## Maximum gap near the Fermi level, change in volume per atom and distance to the site's neighbours across lead-doped crystals

The 16 lead-doped crystals in the table below are compared by their maximum gap near the Fermi level, change in volume per atom and distance to the site's neighbours. Every entry is a calculated value, obtained with r2SCAN as implemented in VASP 6.6.1.

| crystal | crystal structure | defect | max. gap near the Fermi level (eV) | change in volume (%) | mean distance to neighbours (Å) |
|---|---|---|---|---|---|
| Al7Sb2P5 | R3m | Pb-doped, cell of 42 atoms | 0.3 | 2.0 | 2.723 |
| Al2In3As5 | Imm2 | Pb-doped, cell of 30 atoms | 0.3 | 1.6 | 2.775 |
| ScAlInN3 | P-3m1 | Pb-doped, cell of 48 atoms | 0.5 | 1.8 | 2.360 |
| Al2BP3 | P3m1 | Pb-doped, cell of 24 atoms | 0.6 | 3.0 | 2.600 |
| Al4Sb3As | Amm2 | Pb-doped, cell of 32 atoms | 0.6 | 2.0 | 2.894 |
| TlBiSeS | R3m | Pb-doped, cell of 28 atoms | 0.6 | -0.2 | 3.116 |
| ScIn3N4 | Pm | Pb-doped, cell of 32 atoms | 0.7 | 1.9 | 2.250 |
| AlAgO2 | P6_3/mmc | Pb-doped, cell of 32 atoms | 0.9 | 6.7 | 2.152 |
| AlCuTe2 | I-42d | Pb-doped, cell of 32 atoms | 0.9 | 2.5 | 2.968 |
| Ag2CO3 | P2_1/m | Pb-doped, cell of 36 atoms | 1.0 | 2.6 | 2.438 |
| Y2AlGaN4 | P2/m | Pb-doped, cell of 32 atoms | 1.4 | 3.9 | 2.391 |
| Na3ClO | Pm-3m | Pb-doped, cell of 40 atoms | 1.5 | 4.2 | 2.362 |
| Mg3BN3 | P6_3/mmc | Pb-doped, cell of 42 atoms | 1.6 | 2.9 | 2.511 |
| LiMnF3 | R-3 | Pb-doped, cell of 40 atoms | 1.8 | 6.3 | 2.554 |
| Li3AlGa2O6 | C2/m | Pb-doped, cell of 48 atoms | 3.8 | 8.5 | 2.402 |
| NaHF2 | R-3m | Pb-doped, cell of 32 atoms | 4.8 | 9.1 | 2.609 |

There is a general tendency for the change in volume per atom to be larger where the maximum gap near the Fermi level is larger. The tendency does not hold everywhere. For Pb-doped Mg3BN3, the maximum gap near the Fermi level is 1.6 eV, above the 0.9 eV of Pb-doped AlAgO2, but the change in volume per atom of Pb-doped Mg3BN3, 2.9 %, is smaller than that of Pb-doped AlAgO2, 6.7 %. The comparison of Pb-doped TlBiSeS with Pb-doped Al7Sb2P5 yields a further exception. Here Pb-doped TlBiSeS shows the larger maximum gap near the Fermi level, 0.6 eV against 0.3 eV for Pb-doped Al7Sb2P5, and still its change in volume per atom is smaller, namely -0.2 % rather than 2.0 %.